Below, 7 point defects in crystals that contain chromium are listed together with their density of states near the Fermi level and maximum atomic spin moment. All values were obtained from calculations with PBEsol in VASP.

```
crystal    crystal structure                                             defect  DOS within 0.4 eV of the Fermi level (states/eV per atom)  max. spin moment of an atom (μB)
Cr2FeO4               spinel                       Cr vacancy, cell of 27 atoms                                                       0.30                               3.5
MnCrSb2                 Pnnm                                              25% V                                                       0.66                               3.0
Cr2NiO4               spinel                Cr-on-Ni antisite, cell of 28 atoms                                                       0.56                               2.9
Cr3Se4                   P-1  Se-on-Cr antisite (site 2 of 2), cell of 28 atoms                                                       0.49                               2.8
ZrTi5CrN7               I4mm                                             20% Fe                                                       0.52                               2.3
CrSb2                 I4/mcm                Sb-on-Cr antisite, cell of 24 atoms                                                       0.68                               2.2
ThCr2Si2              I4/mmm                  Cr interstitial, cell of 26 atoms                                                       0.83                               2.0
```

A higher density of states near the Fermi level is in general accompanied by a smaller maximum atomic spin moment. The tendency is not followed by MnCrSb2 with 25% V and the Se-on-Cr antisite in Cr3Se4. Although the density of states near the Fermi level of MnCrSb2 with 25% V is higher (0.66 states/eV per atom against 0.49 states/eV per atom), its maximum atomic spin moment is larger than that of the Se-on-Cr antisite in Cr3Se4 (3.0 μB against 2.8 μB). Values of density of states near the Fermi level extend from 0.30 states/eV per atom, calculated for the Cr vacancy in Cr2FeO4, up to 0.83 states/eV per atom, calculated for the Cr interstitial in ThCr2Si2.